Crystals that contain silver: mean nearest-neighbour distance, density and formation energy

Below are mean nearest-neighbour distance, density and formation energy of 10 crystals that contain silver. All values come from PBEsol calculations in VASP.

| crystal | mean nearest-neighbour distance (Å) | density (g/cm³) | formation energy (eV/atom) |
|---|---|---|---|
| Sc2AgAsSe2 (I-4m2) | 2.58 | 4.4 | -0.8869 |
| Cs2AgAuCl6 (I4/mmm) | 2.60 | 4.6 | -1.1491 |
| BeAg2SnS4 (I-4) | 2.25 | 4.8 | -0.4561 |
| CdAg2GeS4 (Pmn2_1) | 2.33 | 4.9 | -0.3477 |
| Ag5Br4F (I4/mmm) | 2.56 | 6.5 | -0.4380 |
| Zn3Ag3AsP2 (P-6) | 2.57 | 7.2 | 0.1628 |
| LiGdAg2 (P4/mmm) | 2.99 | 7.6 | -0.1369 |
| Ag2Te (I4/mmm) | 2.85 | 8.0 | 0.0341 |
| InAg3 (Cmmm) | 2.81 | 9.9 | 0.0667 |
| In2NiAg2Au (P3m1) | 2.71 | 11.4 | -0.0474 |

In2NiAg2Au has the highest density in the table, 11.4 g/cm³. The lowest density, 4.4 g/cm³, belongs to Sc2AgAsSe2. In most cases, the formation energy increases as the density does. An exception: the density of In2NiAg2Au is higher than that of Zn3Ag3AsP2 (11.4 g/cm³ against 7.2 g/cm³), whereas its formation energy is lower (-0.0474 eV/atom against 0.1628 eV/atom).